## Crystals that contain zirconium: maximum atomic spin moment and density of states near the Fermi level

For 6 crystals that contain zirconium, the maximum atomic spin moment and density of states near the Fermi level were calculated with SIESTA at the LDA level and are given in the table.

| crystal | max. spin moment of an atom (μB) | DOS within 0.2 eV of the Fermi level (states/eV per atom) |
|---|---|---|
| CaZrRu2O6 (R32) | 0.000 | 0.7 |
| ZrCo (CsCl type) | 0.000 | 1.1 |
| ZrVN2 (Pmmn) | 0.000 | 0.6 |
| Zr2HfVN4 (Pmm2) | 0.036 | 0.5 |
| ZrReTe2S2 (P-6m2) | 0.071 | 0.9 |
| ScZrMnCo (P4mm) | 0.780 | 0.9 |

The values show no clear connection between density of states near the Fermi level and maximum atomic spin moment.